For 14 calcium vacancies, the table gives the defect formation energy and density of states near the Fermi level as calculated with PBE in VASP 6.6.1.

```
crystal	crystal structure	defect	defect formation energy (eV)	DOS within 0.4 eV of the Fermi level (states/eV per atom)
CaPt3O4	Pm-3n	Ca vacancy, cell of 31 atoms	4.423	0.23
CaBe2Ge2	P4/nmm	Ca vacancy, cell of 29 atoms	2.826	0.20
CaCuO2	P4/mmm	Ca vacancy, cell of 31 atoms	6.840	0.35
CaCu5	P6/mmm	Ca vacancy, cell of 35 atoms	1.680	0.37
CaZrIn3Sn3	P4mm	Ca vacancy, cell of 31 atoms	1.543	0.54
Ca2Si3C	R32	Ca vacancy (next to 2 C, 6 Ca and 12 Si), cell of 23 atoms	2.140	0.29
CaMgHf2P4	P4/mmm	Ca vacancy, cell of 31 atoms	4.199	0.39
CaGa2	P6_3/mmc	Ca vacancy, cell of 23 atoms	0.487	0.25
CaRuN2	R3m	Ca vacancy, cell of 27 atoms	2.254	0.57
CaZrPt6	P4/mmm	Ca vacancy, cell of 31 atoms	3.587	0.73
CaAl2Si2	P-3m1	Ca vacancy, +1% biaxial strain in the (0001) plane, cell of 29 atoms	3.358	0.25
CaCo2As2	I4/mmm	Ca vacancy, cell of 24 atoms	2.654	0.67
CaAl2GeC	P3m1	Ca vacancy, cell of 29 atoms	2.097	0.17
CaGa2Sb2	R-3m	Ca vacancy, cell of 34 atoms	2.262	0.17
```

No clear connection between the density of states near the Fermi level and the defect formation energy can be seen here.

Defect energies are for neutral defects, with atoms exchanged with the pure elements.